## Results for crystals of space group P2/m that contain sulfur: lattice parameter b and density of states near the Fermi level

The following table holds the lattice parameter b and density of states near the Fermi level of 10 crystals of space group P2/m that contain sulfur. All values come from calculations with rev-vdW-DF2 in VASP.

```
crystal    b (Å)  DOS within 0.2 eV of the Fermi level (states/eV per atom)
HfSnTe2S2   3.79                                                       0.24
ZrMoS4      3.40                                                       0.61
TiPtTe2S2   3.55                                                       0.38
TiCrS4      3.35                                                       0.39
ReSnSe2S2   3.32                                                       0.58
HfSnSe2S2   3.71                                                       0.21
WSnSe2S2    3.48                                                       0.40
PtMoS4      3.41                                                       0.56
PdPtS4      3.59                                                       0.22
ZrNbTe2S2   3.57                                                       0.53
```

Crystals with a larger lattice parameter b mostly have a lower density of states near the Fermi level. A comparison of PtMoS4 and TiCrS4 runs against this tendency. PtMoS4 has the larger lattice parameter b of the two (3.41 Å against 3.35 Å), while its density of states near the Fermi level (0.56 states/eV per atom) is higher than that of TiCrS4 (0.39 states/eV per atom). ZrMoS4 gives the highest density of states near the Fermi level, 0.61 states/eV per atom. At the other end, HfSnSe2S2 gives 0.21 states/eV per atom.